Below are 9 films that contain aluminium with their mean nearest-neighbour distance and surface energy, all computed with PET-OMat-S using UPET 0.3.1.

| crystal | crystal structure | film | mean nearest-neighbour distance (Å) | surface energy (J/m²) |
|---|---|---|---|---|
| TaAlRu2(110) | Heusler | 4.3 Å | 2.566 | 2.500 |
| Al5Fe3(110) | P4/mmm | 8.3 Å | 2.467 | 1.811 |
| NbAl6W(010) | C2/m | 3.9 Å | 2.604 | 1.791 |
| MnAl(101) | P4/mmm | 6.4 Å | 2.598 | 1.666 |
| Al3Ni2(0001) | P-3m1 | 4.9 Å | 2.429 | 1.580 |
| Al6NiRu(11-20) | P-6m2 | 4.2 Å | 2.479 | 1.258 |
| AlAg(11-20) | WC type | 4.4 Å | 2.664 | 0.906 |
| SrAl2Si2(11-20) | P-3m1 | 4.2 Å | 2.610 | 0.716 |
| AlBSbN(11-20) | P3m1 | 5.1 Å | 1.770 | 0.418 |

The surface energy ranges from 0.418 J/m² for AlBSbN(11-20) to 2.500 J/m² for TaAlRu2(110). A plot of surface energy against mean nearest-neighbour distance for these crystals would show scatter rather than a trend.